The values of maximum gap near the Fermi level, change in volume per atom and distance to the site's neighbours shown here for 9 point defects in crystals that contain oxygen come from optB88-vdW calculations carried out in CP2K.

```
crystal    crystal structure                      defect  max. gap near the Fermi level (eV)  change in volume (%)  mean distance to neighbours (Å)
LuVO4                 I4_1/a                    12.5% Se                               1.152                  15.0                           2.2745
SrSnO3                  Pnma  In-doped, cell of 40 atoms                               1.784                   0.9                           2.1780
SrTiO3      cubic perovskite  Si-doped, cell of 40 atoms                               1.757                  -2.2                           1.8584
Ga4SnO8                 C2/m  Al-doped, cell of 26 atoms                               1.939                  -1.1                           1.7909
BaTiO3                  P4mm                    12.5% Sr                               1.737                  -1.1                           2.8245
Ba2ZrHfO6             P4/mmm  Ni-doped, cell of 40 atoms                               2.143                  -2.7                           1.9992
CdSnO3                  C2/m                    16.7% Sb                               0.370                   1.6                           2.1113
CeO2                fluorite  Zr-doped, cell of 24 atoms                               0.696                  -2.5                           2.2656
SrSc2O4                 Cmcm  Bi-doped, cell of 42 atoms                               2.217                   2.9                           2.3659
```

The table shows no clear relationship between the maximum gap near the Fermi level and the distance to the site's neighbours. The mean maximum gap near the Fermi level is 1.919 eV for the 3 crystals that contain strontium and 1.339 eV for all the others.